The table lists maximum shift of a host atom and gap between filled and empty levels for 9 oxygen vacancies in crystals that contain oxygen, calculated with PBE+D3(BJ) in VASP.

```
crystal     crystal structure                                               defect  max. shift of a host atom (Å)  gap between filled and empty levels (eV)
ZrO2                CdI2 type                          O vacancy, cell of 26 atoms                          0.073                                     0.429
MgSnO2                 P2_1/m           O vacancy (next to 4 Sn), cell of 31 atoms                          0.174                                     1.114
MgI2O6                     P3   O vacancy (next to 1 I and 1 Mg), cell of 26 atoms                          0.276                                     1.796
MgSn2O3                P2_1/m           O vacancy (next to 4 Sn), cell of 23 atoms                          0.293                                     0.626
MgZn2Sn3O6                 Pm  O vacancy (next to 3 Sn and 1 Zn), cell of 23 atoms                          0.308                                     0.000
Si3As2O9               P6_3/m  O vacancy (next to 1 As and 1 Si), cell of 27 atoms                          0.403                                     3.578
SbPO4                  P2_1/m            O vacancy (site 3 of 3), cell of 23 atoms                          0.534                                     3.148
Mg4H2O5                 P-3m1            O vacancy (site 2 of 3), cell of 43 atoms                          0.951                                     4.946
Al2AsPO8                 P222  O vacancy (next to 1 Al and 1 As), cell of 23 atoms                          1.551                                     3.608
```

The gap between filled and empty levels and the maximum shift of a host atom largely follow each other: a larger gap between filled and empty levels usually comes with a larger maximum shift of a host atom. The trend does not hold for the O vacancy in MgSnO2 and the O vacancy in MgZn2Sn3O6. With 1.114 eV against 0.000 eV, the gap between filled and empty levels of the O vacancy in MgSnO2 is larger, while its maximum shift of a host atom, 0.174 Å against 0.308 Å, is smaller.

The gap between filled and empty levels of the O vacancy in Si3As2O9 (3.578 eV) is close to that of the O vacancy in Al2AsPO8 (3.608 eV), yet their maximum shift of a host atom differs clearly, 0.403 Å against 1.551 Å. The maximum shift of a host atom is largest for the O vacancy in Al2AsPO8, at 1.551 Å, and smallest for the O vacancy in ZrO2, at 0.073 Å.